# Effective electron mass and minimum direct gap of crystals that contain nitrogen

Take 10 crystals that contain nitrogen. Their effective electron mass and minimum direct gap were worked out with SCAN in VASP, and that is what the table shows.

```
crystal,electron mass (mₑ),minimum direct gap (eV)
In5BN6 (P31m),0.1,0.38
GeSn5N8 (F-43m),0.1,0.69
YAlN2 (R-3m),0.3,2.51
YGa3InN5 (Imm2),0.4,1.22
ScGaInN3 (P3m1),0.4,2.16
GaB2PN2 (P3m1),0.4,1.50
BaHfN2O8 (P-3m1),0.7,3.70
Sc3Al2GaN6 (Cm),0.8,3.17
ScGaB2N4 (P-42m),1.1,2.97
ScBN2 (R3m),1.4,2.96
```

Of all the crystals here, the minimum direct gap is largest for BaHfN2O8 (3.70 eV) and smallest for In5BN6 (0.38 eV). The effective electron mass and the minimum direct gap go the same way on the whole, in that the larger the one, the larger the other, as a rule rather than without fail.

An exception is ScBN2: its effective electron mass is larger than that of BaHfN2O8 (1.4 mₑ against 0.7 mₑ), yet its minimum direct gap is smaller (2.96 eV against 3.70 eV). The mean minimum direct gap is 1.25 eV for the 3 crystals that contain indium and 2.50 eV for all the rest.